The table lists the outward shift of the neighbours and maximum gap near the Fermi level of 12 nitrogen vacancies in crystals that contain nitrogen. All values come from calculations with PBE in Quantum ESPRESSO 7.5.

| crystal | crystal structure | defect | mean outward shift of neighbours (Å) | max. gap near the Fermi level (eV) |
|---|---|---|---|---|
| SiGe5N8 | Pm | N vacancy (site 1 of 8), cell of 27 atoms | -0.11 | 0.8 |
| Si5GeN8 | Pm | N vacancy (site 7 of 8), cell of 27 atoms | -0.09 | 1.1 |
| Si3N4 | P31c | N vacancy (site 2 of 4), cell of 27 atoms | -0.07 | 2.4 |
| Ga5InN6 | P3m1 | N vacancy (site 5 of 6), cell of 35 atoms | -0.06 | 0.8 |
| GaN | wurtzite | N vacancy, +3.6% biaxial strain in the (0001) plane, cell of 35 atoms | -0.01 | 1.8 |
| Al2InN3 | Cm | N vacancy (site 5 of 6), cell of 35 atoms | 0.01 | 2.2 |
| Sc3In2N5 | C2/m | N vacancy (next to 4 In and 2 Sc), cell of 29 atoms | 0.02 | 0.6 |
| ScInN2 | R-3m | N vacancy, +2% biaxial strain in the (0001) plane, cell of 27 atoms | 0.03 | 1.4 |
| YSc2InN4 | I-4m2 | N vacancy (next to 1 In, 3 Sc and 2 Y), cell of 31 atoms | 0.04 | 0.4 |
| ScN | rock salt | N vacancy, cell of 31 atoms | 0.08 | 0.3 |
| YN | rock salt | N vacancy, cell of 31 atoms | 0.08 | 0.3 |
| YScN2 | C2/m | N vacancy (next to 2 Sc and 4 Y), cell of 31 atoms | 0.08 | 0.5 |

Crystals with a larger outward shift of the neighbours tend to have a smaller maximum gap near the Fermi level, though not in every case. Against the trend, the maximum gap near the Fermi level of the N vacancy in Al2InN3 is larger than that of the N vacancy in SiGe5N8, 2.2 eV against 0.8 eV, although its outward shift of the neighbours is larger, 0.01 Å against -0.11 Å.